# Computed mean nearest-neighbour distance and formation energy in crystals of three elements

For this exercise I calculated the mean nearest-neighbour distance and formation energy of 6 crystals of three elements with MACE-MPA-0+D3(BJ), running MACE 0.3.16, and collected the results in the table below. Only the mean atomic mass is not a calculated result here. The formula determines it.

```
crystal	structure	mean nearest-neighbour distance (Å)	mean atomic mass (u)	formation energy (eV/atom)
Cd2TeSe	P-4m2	2.713	107.8	-0.4529
TaNO	P2_1/c	2.031	70.3	-2.1142
Al3GaSe6	R3	2.500	62.4	-0.7258
PbTiO3	P4mm	2.010	60.6	-2.5150
Zr3HfO8	Pmm2	2.103	48.3	-3.5822
ZrTiO4	P2_1/c	1.981	33.8	-3.3435
```

- No crystal in the table has a formation energy above that of Cd2TeSe (-0.4529 eV/atom) or below that of Zr3HfO8 (-3.5822 eV/atom).
- Crystals with a higher mean atomic mass mostly have a higher formation energy as well.
- Not every pair fits. The formation energy of TaNO is lower than that of Al3GaSe6 (-2.1142 eV/atom against -0.7258 eV/atom), although the mean atomic mass of TaNO is higher (70.3 u against 62.4 u).